Calculated work function and mean nearest-neighbour distance of films that contain carbon

For 11 films that contain carbon, the work function and mean nearest-neighbour distance given below were calculated at the PBEsol level using the unnamed plane-wave code.

| crystal | crystal structure | film | work function (eV) | mean nearest-neighbour distance (Å) |
|---|---|---|---|---|
| Zr2Hf2CN3(11-20) | R3m | 6.4 Å | 3.3 | 2.1427 |
| ZrC(110) | rock salt | 9.9 Å | 3.3 | 2.2295 |
| Sc3RuC4(100) | Immm | 6.6 Å | 3.5 | 1.8340 |
| TaSiC2(11-20) | – | 10 Å, Ta at the surface | 4.1 | 1.9052 |
| TaC(110) | – | 8 Å, Ta at the surface | 4.1 | 2.1399 |
| ZnAl3C3(11-20) | R3m | 5.1 Å | 4.2 | 1.8921 |
| VMoC(100) | I-4m2 | 6.2 Å | 4.4 | 2.0082 |
| TaNbC2(10-10) | P-3m1 | 10.8 Å | 4.6 | 2.1920 |
| Si5Ge4C(11-20) | R3m | 5.6 Å | 4.7 | 2.2599 |
| Nb3W2Si5C10(11-20) | – | 8 Å, W at the surface | 4.7 | 1.8967 |
| Si7C(010) | Cm | 7.3 Å | 4.9 | 2.0936 |

Within this set, the mean nearest-neighbour distance shows no consistent dependence on the work function. A mean work function of 4.6 eV is found for the 4 entries that contain silicon, as against 3.9 eV for the others.